# Computed density of states near the Fermi level, distance to the site's neighbours and change in volume per atom across point defects in crystals that contain tin

Below are 12 point defects in crystals that contain tin with their density of states near the Fermi level, distance to the site's neighbours and change in volume per atom. Each value was computed in the unnamed code at the HSE06 level.

| crystal | crystal structure | defect | DOS within 0.4 eV of the Fermi level (states/eV per atom) | mean distance to neighbours (Å) | change in volume (%) |
|---|---|---|---|---|---|
| Nb4Sn3 | I4/mmm | Al-doped, cell of 35 atoms | 0.424 | 3.13 | −0.779 |
| Pt2Sn3 | P6_3/mmc | 16.7% Ga | 0.246 | 2.97 | −3.284 |
| Ti2Sn | P6_3/mmc | 12.5% Sb | 0.572 | 2.91 | −0.140 |
| Ti5Sn3 | P6_3/mcm | Sb-doped, cell of 32 atoms | 0.523 | 2.90 | −0.116 |
| Au5Sn | R32 | 25% Rh | 0.303 | 2.89 | −2.145 |
| AuSn | NiAs type | 12.5% Ag | 0.323 | 2.88 | 0.131 |
| GeSn2Te4 | P-1 | Al-doped, cell of 35 atoms | 0.297 | 2.88 | −0.534 |
| Nb3Sn | Pm-3n | Ge-doped, cell of 32 atoms | 0.894 | 2.85 | −1.079 |
| Sn5Se7 | C2/m | 20% Bi | 0.252 | 2.82 | −0.284 |
| Mo3Sn | Pm-3n | Ga-doped, cell of 32 atoms | 0.447 | 2.77 | −1.091 |
| Sn | diamond | 12.5% Fe | 0.293 | 2.69 | −4.546 |
| InNi3Sn2 | P6/mmm | Pb-doped, cell of 36 atoms | 0.281 | 2.66 | 0.388 |

The distance to the site's neighbours spans from 2.66 Å for Pb-doped InNi3Sn2 to 3.13 Å for Al-doped Nb4Sn3. No clear trend links the density of states near the Fermi level to the distance to the site's neighbours here.